The table below lists 6 crystals of space group R-3m with their Poisson's ratio, band gap and elastic constant C33. All of these values come from PBEsol calculations run in VASP.

<table>
<tr><th>crystal</th><th>Poisson's ratio</th><th>band gap (eV)</th><th>C33 (GPa)</th></tr>
<tr><td>ZnPbTe2</td><td>0.3368</td><td>0.000</td><td>82</td></tr>
<tr><td>Mg2Ni3N</td><td>0.3278</td><td>0.000</td><td>242</td></tr>
<tr><td>Y2ScInN4</td><td>0.2498</td><td>0.753</td><td>340</td></tr>
<tr><td>AuIrSe2</td><td>0.3771</td><td>0.509</td><td>286</td></tr>
<tr><td>MgPb3S4</td><td>0.2862</td><td>0.202</td><td>100</td></tr>
<tr><td>Mg</td><td>0.2771</td><td>0.000</td><td>68</td></tr>
</table>

Roughly speaking, the crystals that have the higher elastic constant C33 are also the ones with the larger band gap, though there are exceptions. Mg2Ni3N and MgPb3S4 go against the trend. Mg2Ni3N has the higher elastic constant C33 of the two (242 GPa versus 100 GPa), but its band gap of 0.000 eV is smaller than the 0.202 eV we get for MgPb3S4. A quick split helps here: the 3 crystals that contain magnesium come to 0.067 eV in mean band gap, the others to 0.421 eV. Band gaps calculated with PBEsol are usually smaller than measured ones.